VASP 6.6.1 calculations with PBE gave the product of resistivity and mean free path, Drude plasma energy and formation energy of the 14 crystals of three elements tabulated below. Mean atomic masses follow from the formulas, not from the calculations.

| crystal | structure | resistivity × mean free path (×10⁻¹⁶ Ω m²) | mean atomic mass (u) | Drude plasma energy (eV) | formation energy (eV/atom) |
|---|---|---|---|---|---|
| Al3Rh2Ir | Cmmm | 18.331 | 79.8 | 4.550 | -1.04 |
| CaPd2P2 | I4/mmm | 13.386 | 63.0 | 4.931 | -0.86 |
| Al3NiCu | P3m1 | 14.574 | 40.6 | 5.633 | -0.43 |
| TiTaCu2 | Heusler | 11.112 | 89.0 | 3.544 | 0.09 |
| FeCoPt2 | Pmmm | 7.631 | 126.2 | 6.079 | -0.16 |
| AlFe3C | Pm-3m | 15.049 | 41.3 | 2.347 | -0.19 |
| NiPdGe | P4/nmm | 28.436 | 79.2 | 3.211 | -0.45 |
| Y3Sb2As | Immm | 56.291 | 97.5 | 2.472 | -1.28 |
| LiAg2Sn | Heusler | 12.682 | 85.3 | 6.686 | -0.23 |
| Al2CoNi | R3m | 9.059 | 42.9 | 5.153 | -0.10 |
| TaNbP2 | R-3m | 6.006 | 84.0 | 7.695 | -0.53 |
| FeCoPt | P3m1 | 7.317 | 103.3 | 5.837 | -0.01 |
| MgNi3B | Pm-3m | 9.463 | 42.2 | 3.892 | -0.27 |
| MnAuSb | half-Heusler | 19.538 | 124.6 | 3.948 | 0.04 |

The Drude plasma energy ranges from 2.347 eV for AlFe3C to 7.695 eV for TaNbP2. Crystals with a larger product of resistivity and mean free path mostly have a lower Drude plasma energy. Al3NiCu is an exception: its product of resistivity and mean free path is larger than that of MgNi3B (14.574 ×10⁻¹⁶ Ω m² against 9.463 ×10⁻¹⁶ Ω m²), yet its Drude plasma energy is higher (5.633 eV against 3.892 eV).